# Densities of states near the Fermi level across crystals that contain carbon

For 8 crystals that contain carbon, I give the densities of states near the Fermi level below. These are calculated values, obtained with LAK as implemented in VASP 6.6.1. All calculations start from structures relaxed with r2SCAN. The mean atomic mass is not a calculated result. It follows directly from the formula.

```json
[
  {"crystal": "Nb2CN (P4/nmm)", "mean atomic mass (u)": 52.96, "DOS within 0.2 eV of the Fermi level (states/eV per atom)": 0.4},
  {"crystal": "Ti3Nb2C2N3 (Imm2)", "mean atomic mass (u)": 39.55, "DOS within 0.2 eV of the Fermi level (states/eV per atom)": 0.4},
  {"crystal": "Nb4CN3 (Cmmm)", "mean atomic mass (u)": 53.21, "DOS within 0.2 eV of the Fermi level (states/eV per atom)": 0.4},
  {"crystal": "TiMoC2 (R-3m)", "mean atomic mass (u)": 41.96, "DOS within 0.2 eV of the Fermi level (states/eV per atom)": 0.3},
  {"crystal": "ZrTiInC (P-6m2)", "mean atomic mass (u)": 66.48, "DOS within 0.2 eV of the Fermi level (states/eV per atom)": 0.3},
  {"crystal": "Hf5Al2C3 (R-3m)", "mean atomic mass (u)": 98.24, "DOS within 0.2 eV of the Fermi level (states/eV per atom)": 0.2},
  {"crystal": "Zr3HfC4 (Pm-3m)", "mean atomic mass (u)": 62.53, "DOS within 0.2 eV of the Fermi level (states/eV per atom)": 0.1},
  {"crystal": "TiW2CN2 (Amm2)", "mean atomic mass (u)": 75.93, "DOS within 0.2 eV of the Fermi level (states/eV per atom)": 0.0}
]
```

The 3 crystals that contain niobium have a mean density of states near the Fermi level of 0.4 states/eV per atom. The others average 0.2 states/eV per atom. The density of states near the Fermi level and the mean atomic mass tend to move in opposite directions in this table. I note an exception in Nb4CN3 and TiMoC2. The density of states near the Fermi level is 0.4 states/eV per atom for Nb4CN3 and 0.3 states/eV per atom for TiMoC2, and the mean atomic mass is 53.21 u and 41.96 u, so the mean atomic mass of Nb4CN3 is higher. I cannot tell from these calculations whether all the crystals listed can be made. Some of them exist only on paper.